# Crystals that contain lithium: calculated longitudinal speed of sound, shear modulus, density and transverse speed of sound

For 9 crystals that contain lithium, the longitudinal speed of sound, shear modulus, density and transverse speed of sound were calculated with MACE-MPA-0 using MACE, and the results are collected in the table below.

```
crystal               longitudinal speed of sound (km/s)  shear modulus (GPa)  density (g/cm³)  transverse speed of sound (km/s)
Na3Li5Se4 (P-43m)                                   4.24                14.50              2.7                               2.3
NaLi3TiSe4 (P-43m)                                  3.43                 7.32              2.8                               1.6
NaLiLa2Hf4O12 (P1)                                  5.80                82.88              7.6                               3.3
SrLiIn3P4 (P-43m)                                   4.31                13.90              3.9                               1.9
LiInO2 (P-6m2)                                      5.87                39.93              5.0                               2.8
LiZnP (half-Heusler)                                5.99                44.22              3.6                               3.5
Li4ZnGeO4 (C2/m)                                    5.81                37.72              3.5                               3.3
Li2Ga2TeS3 (C2)                                     4.22                18.83              3.4                               2.3
LiAuTe (Fddd)                                       2.29                 7.12              6.8                               1.0
```

At 3.5 km/s, the transverse speed of sound of LiZnP is the highest in the set. At the other end, LiAuTe has a transverse speed of sound of 1.0 km/s. There is a broad tendency for a higher transverse speed of sound to go with a higher shear modulus. LiZnP and NaLiLa2Hf4O12 go against this tendency. LiZnP has the higher transverse speed of sound (3.5 km/s against 3.3 km/s), yet its shear modulus is lower (44.22 GPa against 82.88 GPa). Averaged over the 3 crystals that contain oxygen, the transverse speed of sound is 3.1 km/s. The remaining crystals average 2.1 km/s.